We calculated the net spin moments per atom of 15 crystals of three elements with HSE03, using VASP, and collected the results in the table below. Prior to these calculations, the structures were relaxed with PBEsol. The mean atomic mass in the table was obtained directly from the formula and not from the calculations.

```
crystal                    mean atomic mass (u)  net moment per atom (μB)
GdScO3 (P3m1)                              50.0                      1.40
Li2MnF6 (P4_2/mnm)                         20.3                      0.33
Cr2CdSe4 (spinel)                          76.0                      0.86
Cr2CdS4 (spinel)                           49.2                      0.86
VGe2Sn (P-4m2)                             78.7                      0.25
LiVBr4 (I4_1md)                            62.9                      0.33
TiVO4 (Pmc2_1)                             27.1                      0.17
KFeF3 (cubic perovskite)                   30.4                      0.80
Mn2ZnS3 (C2/m)                             45.2                      1.67
FeSbO3 (R3c)                               45.1                      0.00
SrMnO3 (cubic perovskite)                  38.1                      0.60
Cr2CdTe4 (spinel)                         103.8                      0.86
Cs2ReCl6 (Fm-3m)                           73.9                      0.33
Mn2SeS (P-6m2)                             55.2                      0.00
MnCdTe2 (Pmmm)                            105.6                      0.00
```

For Mn2ZnS3 and FeSbO3, the mean atomic mass was almost equal (45.2 u against 45.1 u), whereas the net spin moment per atom differed clearly (1.67 μB against 0.00 μB). No clear relation between the mean atomic mass and the net spin moment per atom was found in this table.